# Density and mean nearest-neighbour distance of crystals that contain mercury

For 9 crystals that contain mercury, I calculated density and mean nearest-neighbour distance with PBE in VASP, and the table collects them.

```
crystal            density (g/cm³)  mean nearest-neighbour distance (Å)
Cd4HgS5 (R3m)                5.122                                2.572
ZnGaHgSb2 (P2/m)             7.193                                2.893
Zn7HgSeS7 (Pm)               4.666                                2.377
Cd3HgTe4 (R3m)               5.976                                2.869
Zn2Cd2HgSe4S (Cm)            5.660                                2.528
LiGdHg2 (Heusler)           10.100                                3.114
CdHg2Se3 (P3m1)              6.808                                2.703
Zn3CdHg2S6 (Cm)              5.361                                2.413
Li3HgB4C4 (P2/m)             4.534                                1.901
```

Of all entries, LiGdHg2 shows the highest density, 10.100 g/cm³, and Li3HgB4C4 the lowest, 4.534 g/cm³. In general, a higher density comes with a larger mean nearest-neighbour distance in this table. Compare Zn2Cd2HgSe4S with Cd4HgS5: Zn2Cd2HgSe4S has the higher density, 5.660 g/cm³ against 5.122 g/cm³, while its mean nearest-neighbour distance of 2.528 Å is smaller than the 2.572 Å of Cd4HgS5.

Measured volumes are usually a little smaller than those from PBE, so the calculated densities are slightly low.